**Ionisation energy, band gap and electron affinity in a set of films with (11-20) faces**

Using CP2K 2026.2 with LDA, the ionisation energy, band gap and electron affinity of 8 films with (11-20) faces were calculated, and they are listed in the following table. All structures used here had first been relaxed with PBEsol.

| crystal | crystal structure | film | ionisation energy (eV) | band gap (eV) | electron affinity (eV) |
|---|---|---|---|---|---|
| ZnGeN2(11-20) | R3m | 8.0 Å | 5.8 | 0.39 | 5.4 |
| Al3AsP2(11-20) | P3m1 | 9.8 Å | 5.7 | 0.84 | 4.8 |
| AlIn2Sb2As(11-20) | P3m1 | 6.6 Å | 5.0 | 0.23 | 4.8 |
| InAlSb2(11-20) | P3m1 | 6.7 Å | 5.1 | 0.47 | 4.6 |
| MgGeN2(11-20) | R3m | 8.0 Å | 5.2 | 0.68 | 4.5 |
| NaBiTe2(11-20) | R3m | 7.9 Å | 5.1 | 0.84 | 4.3 |
| GaInAsN(11-20) | P3m1 | 3.8 Å | 5.5 | 1.73 | 3.8 |
| MgO(11-20) | wurtzite | 8.3 Å | 5.7 | 2.78 | 3.0 |

As a tendency, the band gap decreases as the electron affinity increases, so crystals with a larger electron affinity mostly show a smaller band gap. Al3AsP2(11-20) goes against this tendency: its electron affinity is larger than that of InAlSb2(11-20) (4.8 eV against 4.6 eV), yet its band gap is larger (0.84 eV against 0.47 eV). The 3 crystals that contain aluminium have a mean band gap of 0.51 eV, while the others have one of 1.28 eV.